Calculated maximum zone-centre phonon frequency without LO shift, formation energy and c-axis product of resistivity and mean free path for crystals that contain copper

For this exercise we calculated the maximum zone-centre phonon frequency without LO shift, formation energy and c-axis product of resistivity and mean free path of 12 crystals that contain copper with r2SCAN, using the unnamed plane-wave code, and collected the results in the table.

<table>
<tr><th>crystal</th><th>max. phonon at Γ, no LO shift (cm⁻¹)</th><th>formation energy (eV/atom)</th><th>c-axis product of resistivity and mean free path (×10⁻¹⁶ Ω m²)</th></tr>
<tr><td>Al3CuIr (P3m1)</td><td>380</td><td>-0.658</td><td>28.23</td></tr>
<tr><td>Al3CuPt (P3m1)</td><td>377</td><td>-0.663</td><td>20.42</td></tr>
<tr><td>TiAl2Cu (P3m1)</td><td>332</td><td>-0.055</td><td>19.06</td></tr>
<tr><td>CuPt (WC type)</td><td>235</td><td>-0.158</td><td>13.66</td></tr>
<tr><td>Cu2AgIr (P3m1)</td><td>240</td><td>0.179</td><td>12.99</td></tr>
<tr><td>CuPdSn2 (P-3m1)</td><td>215</td><td>-0.247</td><td>12.92</td></tr>
<tr><td>Ta2CuIr (I4/mmm)</td><td>212</td><td>-0.233</td><td>9.41</td></tr>
<tr><td>Cu2AgPt (I-4m2)</td><td>209</td><td>-0.015</td><td>9.39</td></tr>
<tr><td>CuAg (WC type)</td><td>207</td><td>0.156</td><td>8.48</td></tr>
<tr><td>Cu2AgSn (P-6m2)</td><td>260</td><td>0.214</td><td>7.79</td></tr>
<tr><td>TiCu2 (P6/mmm)</td><td>244</td><td>-0.111</td><td>6.30</td></tr>
<tr><td>CuRu (WC type)</td><td>256</td><td>0.336</td><td>6.28</td></tr>
</table>

Compare the formation energy with the c-axis product of resistivity and mean free path: where the first is higher, the second is usually smaller. The tendency does not hold for Cu2AgIr and TiCu2. The formation energy of Cu2AgIr is higher, 0.179 eV/atom against -0.111 eV/atom, but its c-axis product of resistivity and mean free path, 12.99 ×10⁻¹⁶ Ω m², is larger than that of TiCu2, 6.30 ×10⁻¹⁶ Ω m². Compare also TiAl2Cu with CuPdSn2. With -0.055 eV/atom against -0.247 eV/atom, TiAl2Cu has the higher formation energy, while its c-axis product of resistivity and mean free path is larger: 19.06 ×10⁻¹⁶ Ω m² for TiAl2Cu and 12.92 ×10⁻¹⁶ Ω m² for CuPdSn2.